**Crystals of space group P4/mmm: calculated density, band gap and volume per atom**

We calculated the density, band gap and volume per atom of 16 crystals of space group P4/mmm with PBE+D3 in CP2K 2026.2, and the table collects the results.

```
crystal    density (g/cm³)  band gap (eV)  volume per atom (Å³)
NaLaAsI                4.9           0.00                  30.5
CsPbIBr2               4.6           1.36                  45.2
GaAlSb2                5.9           0.00                  23.9
Li5PH2                 1.1           0.84                  13.1
CsPbBrCl2              4.2           1.67                  38.9
CaMgF4                 3.2           6.13                  12.2
Li2InSb                5.3           0.00                  19.8
MgZnO2                 5.1           1.48                   9.8
CsPbI2Br               4.7           1.20                  48.0
NaBiSe2                6.2           0.00                  26.2
NaLaBiI                5.9           0.00                  34.8
Ba2CuHgO4              6.6           0.00                  19.0
CaMgO2                 3.3           2.98                  12.1
NaLaSbI                5.0           0.00                  33.8
RbCu4S3                5.0           0.00                  17.9
Na5PH2                 1.4           0.48                  22.0
```

- The largest volume per atom belongs to CsPbI2Br, at 48.0 Å³. The smallest belongs to MgZnO2, at 9.8 Å³.
- Knowing the band gap of a crystal in this table says little about its volume per atom.
- A mean volume per atom of 44.0 Å³ holds for the 3 crystals that contain lead, against 21.2 Å³ for the rest.
- Replacing one element by the next one down its group raises the volume per atom each time: NaLaAsI 30.5 Å³, NaLaSbI 33.8 Å³, NaLaBiI 34.8 Å³.

Calculations with PBE+D3 tend to give band gaps below experiment. These results say nothing about whether each crystal can be made. Several exist only as calculated structures.